A table of minimum optical phonon frequency, net spin moment per atom, volume per atom and maximum zone-centre phonon frequency without LO shift for crystals of three elements

We calculated the minimum optical phonon frequency, net spin moment per atom, volume per atom and maximum zone-centre phonon frequency without LO shift of 6 crystals of three elements with PBE, using VASP 6.6.1, and collected the results in the table.

\begin{tabular}{lrrrrr}
\hline
crystal & structure & min. optical phonon at Γ (cm⁻¹) & net moment per atom (μB) & volume per atom (Å³) & max. phonon at Γ, no LO shift (cm⁻¹) \\
\hline
MnAuSb & half-Heusler & 118.07 & 1.537 & 22.314 & 136.28 \\
YTiSi & P4/nmm & 127.02 & 0.043 & 20.593 & 292.00 \\
AlCoCu & half-Heusler & 198.76 & 0.199 & 14.146 & 293.51 \\
FeCo2Pt & Heusler & 164.17 & 1.678 & 12.654 & 193.27 \\
Co2NiCu & I4/mmm & 180.97 & 0.973 & 11.166 & 263.39 \\
PtIrO4 & Cmmm & -159.20 & 0.000 & 11.145 & 721.01 \\
\hline
\end{tabular}

Crystals with a higher maximum zone-centre phonon frequency without LO shift mostly have a smaller net spin moment per atom. YTiSi and AlCoCu break the rule: AlCoCu has a higher maximum zone-centre phonon frequency without LO shift (293.51 cm⁻¹ against 292.00 cm⁻¹) and still a larger net spin moment per atom (0.199 μB against 0.043 μB). The net spin moment per atom ranges from 0.000 μB for PtIrO4 up to 1.678 μB for FeCo2Pt.

In this table, a negative frequency stands for an imaginary one, which means the structure is not stable in this form.